We calculated the density and formation energy for 7 crystals of space group I-4m2 that contain germanium using PET-OMat-S in UPET, and the results are gathered in the table.

```
crystal	density (g/cm³)	formation energy (eV/atom)
SiGe3Pb4C8	8.123	0.947
LaMnCuGe2	7.076	-0.512
GeBiSbSe4	6.218	-0.183
Sc2GeTe4	5.414	-0.815
GeBiSbS4	5.203	-0.170
Sc2GeSe4	4.745	-1.187
Sc2GeS4	3.299	-1.344
```

The highest density in the table belongs to SiGe3Pb4C8, at 8.123 g/cm³. At the other end, Sc2GeS4 has the lowest density, at 3.299 g/cm³. The formation energy mostly follows the density. Crystals whose density is higher generally show a higher formation energy. Compare LaMnCuGe2 with GeBiSbS4. The density is 7.076 g/cm³ for LaMnCuGe2 and 5.203 g/cm³ for GeBiSbS4, so LaMnCuGe2 has the higher density. Even so, its formation energy is lower: -0.512 eV/atom against -0.170 eV/atom.